# Calculated elastic constant C33, formation energy and longitudinal speed of sound of crystals that contain hafnium

Here are 9 crystals that contain hafnium with their elastic constant C33, formation energy and longitudinal speed of sound, all calculated with SevenNet-0 in SevenNet.

```
crystal     structure  C33 (GPa)  formation energy (eV/atom)  longitudinal speed of sound (km/s)
HfSnS4           R-3m        117                     -0.7793                               4.512
Zr2Hf3N5         R-3m        363                     -1.7590                               6.029
BaHfSnPbO6     P4/mmm        284                     -2.4074                               5.571
HfTiSO           P3m1        277                     -1.7266                               4.428
HfFePb          P-62m        140                      0.1418                               3.327
La2HfPbO6         R-3        106                     -2.9776                               4.177
HfWN2           P-3m1        759                     -0.8686                               6.049
ZrHfGe2O8         I-4        296                     -2.5902                               6.689
HfTaC2          P-3m1        609                     -0.4918                               5.720
```

The formation energy tells you little about the longitudinal speed of sound here. The two show no clear link in this table.